Set: 8 point defects in crystals that contain gold. Quantities: outward shift of the neighbours and defect formation energy. Source: MACE-MPA-0 calculations in MACE.

\begin{tabular}{lrrrr}
\hline
crystal & crystal structure & defect & mean outward shift of neighbours (Å) & defect formation energy (eV) \\
\hline
Ni2AuSn & Heusler & Au vacancy, cell of 31 atoms & -0.08 & 0.837 \\
Li2AuGe & F-43m & Au-on-Li antisite (next to 4 Ge and 4 Li), cell of 32 atoms & 0.00 & 0.898 \\
ZnAu & CsCl type & Au vacancy, cell of 31 atoms & -0.11 & 0.428 \\
Sc3Ga8Au3 & Immm & Sc vacancy (18-fold site), cell of 27 atoms & -0.02 & 2.173 \\
YAuSn & half-Heusler & Y-on-Au antisite, cell of 24 atoms & 0.10 & 3.695 \\
Au2S & Pn-3m & Au-on-S antisite, cell of 24 atoms & 0.25 & 3.404 \\
CsAuBr3 & I4/mmm & Au vacancy (4-fold site), cell of 29 atoms & 0.20 & 0.932 \\
Mg2Au3 & P-3m1 & Au-on-Mg antisite, cell of 30 atoms & -0.01 & 1.496 \\
\hline
\end{tabular}

The outward shift of the neighbours is largest for the Au-on-S antisite in Au2S and smallest for the Au vacancy in ZnAu. The two values are 0.25 Å and -0.11 Å. In most cases, where the defect formation energy is higher, the outward shift of the neighbours is larger. The trend fails for the Sc vacancy in Sc3Ga8Au3 against the Au-on-Li antisite in Li2AuGe. Defect formation energy: 2.173 eV and 0.898 eV. Outward shift of the neighbours: -0.02 Å and 0.00 Å. The outward shift of the neighbours of the Sc vacancy in Sc3Ga8Au3 is smaller despite the higher defect formation energy.

All defects are taken as neutral. Defect energies refer to exchange of atoms with the pure elements.